This table holds minimum optical phonon frequency and mean nearest-neighbour distance of 11 crystals that contain oxygen. None of it is measured. I calculated everything with SevenNet-0+D3(BJ) in SevenNet 0.13.0.

| crystal | structure | min. optical phonon at Γ (cm⁻¹) | mean nearest-neighbour distance (Å) |
|---|---|---|---|
| Bi4BrCl3O4 | Amm2 | 58.79 | 2.577 |
| LiBiO2 | P-6m2 | -58.65 | 2.270 |
| NaSn2BiO6 | P4/mmm | -145.09 | 2.180 |
| HfTiPb2O6 | P4/mmm | -196.58 | 2.161 |
| Sc2ZrPbO6 | P4/mmm | -277.18 | 2.142 |
| La2InFeO6 | R-3 | 33.33 | 2.105 |
| Hf2SnPbO6 | Amm2 | -89.57 | 2.085 |
| ZrHfO4 | I4_1/a | 39.02 | 2.061 |
| Zr3GeO8 | P-4m2 | -171.25 | 2.039 |
| Ca2NbBiO6 | Amm2 | 37.78 | 2.017 |
| ZrHfGe2O8 | C222 | 50.62 | 1.943 |

- The minimum optical phonon frequency is highest for Bi4BrCl3O4, with 58.79 cm⁻¹, and lowest for Sc2ZrPbO6, with -277.18 cm⁻¹.
- The mean nearest-neighbour distance does not track the minimum optical phonon frequency here, as far as I can see.
- Crystals that contain lead (3 of them) show a mean minimum optical phonon frequency of -187.78 cm⁻¹. The others show -19.43 cm⁻¹.

Reading the table: a minus sign marks an imaginary frequency. I treat that as a sign that this form of the structure is unstable.